## Transverse speed of sound, shear modulus and density for a set of crystals of the Cu3Au type that contain ruthenium

Listed are 6 crystals of the Cu3Au type that contain ruthenium together with their transverse speed of sound, shear modulus and density. The numbers come from calculations with PBEsol, run in the unnamed code.

| crystal | transverse speed of sound (km/s) | shear modulus (GPa) | density (g/cm³) |
|---|---|---|---|
| VRu3 | 3.7 | 152 | 11.085 |
| AgRu3 | 3.2 | 121 | 12.087 |
| RhRu3 | 4.2 | 220 | 12.594 |
| Rh3Ru | 3.9 | 190 | 12.643 |
| CuRu3 | 3.2 | 117 | 11.688 |
| PdRu3 | 3.8 | 178 | 12.510 |

By and large, the transverse speed of sound and the shear modulus rise together here: where the transverse speed of sound is higher, the shear modulus is usually higher too.